Below are 10 crystals that contain scandium. Their band gaps were calculated with PBE. The program was GPAW 26.7.0. Before these calculations, all structures were relaxed with PBE+D3(BJ). The mean atomic mass is not a result of the calculations. It follows from the formula.

| crystal | structure | mean atomic mass (u) | band gap (eV) |
|---|---|---|---|
| ScNbSe2S2 | P3m1 | 60.0 | 0.000 |
| ScSbTe2S | Cm | 90.8 | 0.000 |
| ScSb3Te4Se2 | Pm | 107.9 | 0.479 |
| ScBi2SbTe6 | Cm | 135.0 | 0.611 |
| ScTa2BiSe8 | P2 | 104.0 | 0.245 |
| Sc2Sb2Te3S3 | Cm | 81.2 | 0.536 |
| ScB5N6 | P-6m2 | 15.3 | 0.000 |
| ScNbSb2Cl2 | P-6m2 | 75.4 | 0.000 |
| ScNbP2Cl2 | P-6m2 | 45.1 | 0.000 |
| ScInTeSe2 | R3m | 89.1 | 0.251 |

Split the table into two groups. The 5 crystals that contain tellurium have a mean band gap of 0.375 eV. The rest have a mean of 0.049 eV. Crystals with a larger band gap mostly have a higher mean atomic mass as well. The tendency does not hold for Sc2Sb2Te3S3 and ScTa2BiSe8. The band gap of Sc2Sb2Te3S3 is 0.536 eV, that of ScTa2BiSe8 is 0.245 eV. The mean atomic mass of Sc2Sb2Te3S3 is 81.2 u, that of ScTa2BiSe8 is 104.0 u, so it is lower for Sc2Sb2Te3S3.